Films that contain carbon compared by surface energy and minimum direct gap

We calculated the surface energy and minimum direct gap of 8 films that contain carbon with r2SCAN, running the calculations in GPAW. The table gathers the results.

```
crystal         crystal structure    film  surface energy (J/m²)  minimum direct gap (eV)
LiBC(11-20)              P6_3/mmc   6.9 Å                    2.9                     1.35
TiSi3C4(11-20)               P3m1   6.3 Å                    2.4                     1.35
ZrSiC2(11-20)                 R3m   6.6 Å                    1.5                     1.08
Al2CO(11-20)                P-6m2   8.6 Å                    1.4                     2.98
Ge3Sn2C(11-20)               P3m1   3.9 Å                    0.6                     0.72
BaCSNCl(010)               P2_1/m   7.0 Å                    0.3                     4.35
CO2(100)                 P4_12_12   8.1 Å                    0.1                     5.41
CsCSN(100)                   Pnma  12.3 Å                    0.1                     4.89
```

As a rough rule, crystals with a higher surface energy tend to have a smaller minimum direct gap. The trend breaks for LiBC(11-20) and Ge3Sn2C(11-20): LiBC(11-20) has a higher surface energy (2.9 J/m², against 0.6 J/m² for Ge3Sn2C(11-20)), but the minimum direct gap of LiBC(11-20) is larger, at 1.35 eV against 0.72 eV.